Calculations with PBEsol in VASP supply the density of states near the Fermi level, change in volume per atom and distance to the site's neighbours of the 17 point defects in crystals that contain boron shown below.

\begin{tabular}{lrrrrr}
\hline
crystal & crystal structure & defect & DOS within 0.4 eV of the Fermi level (states/eV per atom) & change in volume (\%) & mean distance to neighbours (Å) \\
\hline
B3PN2 & P3m1 & 5.56\% O & 0.069 & 0.558 & 1.7939 \\
InBAsP & P3m1 & S-doped, cell of 36 atoms & 0.127 & 1.831 & 2.4700 \\
GaIn6BN8 & P-42m & 16.7\% Sn & 0.143 & 0.787 & 2.0812 \\
WB2 & P6\_3/mmc & C-doped, cell of 24 atoms & 0.159 & -0.936 & 1.7464 \\
Hf4BC3 & Pm-3m & O-doped, cell of 32 atoms & 0.196 & -0.998 & 2.3109 \\
YB6 & Pm-3m & 16.7\% C & 0.238 & -3.125 & 1.6333 \\
ThB6 & Pm-3m & Zr-doped, cell of 28 atoms & 0.244 & 0.199 & 3.0660 \\
Hf3Ta3BC5 & Cm & 16.7\% Ti & 0.254 & -0.538 & 2.2332 \\
MnB2 & P6/mmm & Ti-doped, cell of 24 atoms & 0.345 & 1.665 & 2.2840 \\
TiWBSe & P-6m2 & S-doped, cell of 32 atoms & 0.398 & -0.856 & 2.5024 \\
V5SiB2 & I4/mcm & 5\% Nb & 0.481 & 1.681 & 2.5591 \\
AlFe2B2 & Cmmm & 10\% C & 0.486 & -0.379 & 1.6551 \\
ScRh3B & Pm-3m & 25\% C & 0.490 & -0.474 & 2.0071 \\
YRu3B2 & P6/mmm & Ti-doped, cell of 36 atoms & 0.636 & -0.635 & 3.1294 \\
Ru7B3 & P6\_3mc & 16.7\% C & 0.851 & -0.112 & 2.1022 \\
Mn2B & I4/mcm & S-doped, cell of 24 atoms & 1.066 & 2.662 & 2.2021 \\
Co2B & I4/mcm & O-doped, cell of 24 atoms & 1.080 & 1.708 & 2.1762 \\
\hline
\end{tabular}

The density of states near the Fermi level ranges from 0.069 states/eV per atom for B3PN2 with 5.56% O to 1.080 states/eV per atom for O-doped Co2B. The values of the change in volume per atom and those of the density of states near the Fermi level vary independently of one another, as far as this table shows. Although the change in volume per atom of V5SiB2 with 5% Nb (1.681 %) is close to that of O-doped Co2B (1.708 %), their densities of states near the Fermi level differ markedly: 0.481 states/eV per atom against 1.080 states/eV per atom.